Minimum direct gaps in crystals of space group P3m1

Listed below are 7 crystals of space group P3m1 with their minimum direct gaps, as computed with G0W0@PBE in VASP. Before these calculations, the structures had been relaxed with PBEsol. Values of the mean atomic mass were not calculated but follow from the composition stated in the formula.

| crystal | minimum direct gap (eV) | mean atomic mass (u) |
|---|---|---|
| Al2GaBN4 | 4.9 | 23.8 |
| GaBN2 | 4.8 | 27.1 |
| NaLi5Sb2 | 2.2 | 37.7 |
| Ga2InBN4 | 1.7 | 40.1 |
| Al3AsP2 | 3.3 | 36.3 |
| LiAgB2H8 | 5.5 | 12.0 |
| AlBSbP | 1.8 | 47.6 |

LiAgB2H8 has the largest minimum direct gap in the table, 5.5 eV. The smallest value, 1.7 eV, belongs to Ga2InBN4. In general, the mean atomic mass is lower where the minimum direct gap is larger. Although AlBSbP has a larger minimum direct gap than Ga2InBN4 (1.8 eV and 1.7 eV), its mean atomic mass of 47.6 u is higher than the 40.1 u of Ga2InBN4.